## Crystals of space group Cm that contain nitrogen: band gap and formation energy from calculation

VASP calculations at the LDA level supplied the band gap and formation energy of the 9 crystals of space group Cm that contain nitrogen collected here. Unlike the other columns, the mean atomic mass comes straight from the formula rather than from the calculations.

| crystal | band gap (eV) | formation energy (eV/atom) | mean atomic mass (u) |
|---|---|---|---|
| Ga6SbN5 | 0.00 | −0.443 | 50.8 |
| VWN | 0.00 | −0.842 | 82.9 |
| TaNb3C2N2 | 0.00 | −0.911 | 64.0 |
| Y3Al2In3N8 | 1.40 | −1.063 | 48.6 |
| ScInN2 | 1.46 | −1.084 | 46.9 |
| Nb4CN3 | 0.00 | −1.273 | 53.2 |
| ScGaN2 | 2.05 | −1.338 | 35.7 |
| TaNb5N6 | 0.27 | −1.552 | 60.8 |
| ScAlN2 | 1.17 | −1.827 | 25.0 |

- No simple trend in band gap appears down the group: ScAlN2 1.17 eV, ScGaN2 2.05 eV, ScInN2 1.46 eV.
- As a rule, though not without exceptions, the band gap is smaller where the mean atomic mass is higher.
- The rule does not hold for every pair. ScInN2 has a higher mean atomic mass than ScAlN2 (46.9 u against 25.0 u), yet a larger band gap (1.46 eV against 1.17 eV).